**Table of maximum zone-centre phonon frequency without LO shift and shear modulus for crystals that contain platinum**

I used VASP with PBEsol to calculate the maximum zone-centre phonon frequency without LO shift and shear modulus of 8 crystals that contain platinum. The table collects the results.

```
crystal   structure  max. phonon at Γ, no LO shift (cm⁻¹)  shear modulus (GPa)
AgPt          P-3m1                                   186                   62
ZrPtGe2      P4/nmm                                   230                   79
Fe2NiPt        Pmmm                                   259                  100
Nb3Pt         Pm-3n                                   272                   89
LiCdPtSn      F-43m                                   301                   30
AlPt          P2_13                                   347                   82
Pt3N         P6_322                                   377                   28
TaPtSi         Pnma                                   434                   83
```

In this table the highest maximum zone-centre phonon frequency without LO shift belongs to TaPtSi, with 434 cm⁻¹, and the lowest maximum zone-centre phonon frequency without LO shift to AgPt, with 186 cm⁻¹. In these data the shear modulus shows no clear dependence on the maximum zone-centre phonon frequency without LO shift.